Comparing ionisation energy and electron affinity in films with (0001) faces that contain nitrogen

We calculated the ionisation energy and electron affinity of 6 films with (0001) faces that contain nitrogen with PBE+D3(BJ), using VASP. The results are shown in the table below. These calculations did not relax the structures themselves. The structures had already been relaxed with PBEsol.

| crystal | crystal structure | film | ionisation energy (eV) | electron affinity (eV) |
|---|---|---|---|---|
| Ge3N4(0001) | P6_3/m | 4.6 Å | 6.060 | 5.578 |
| Si15P2N18(0001) | – | 7 Å, P at the surface | 5.779 | 4.299 |
| Si3N4(0001) | – | 7 Å, N at the surface | 5.762 | 3.848 |
| Sn3N4(0001) | P6_3/m | 5.2 Å | 5.594 | 5.545 |
| Si15As2N18(0001) | – | 7 Å, As at the surface | 5.314 | 4.166 |
| Si15Sb2N18(0001) | – | 7 Å, Sb at the surface | 5.198 | 3.727 |

The electron affinity and the ionisation energy tend to go together here. In most cases, a crystal whose electron affinity is larger also has an ionisation energy that is higher, although there can be exceptions. We can see an exception when we compare Sn3N4(0001) with Si15P2N18(0001). Sn3N4(0001) has the larger electron affinity (5.545 eV against 4.299 eV), and yet its ionisation energy of 5.594 eV is lower than the 5.779 eV of Si15P2N18(0001). Of all the crystals in the table, Ge3N4(0001) has the highest ionisation energy, at 6.060 eV, and Si15Sb2N18(0001) has the lowest ionisation energy, at 5.198 eV.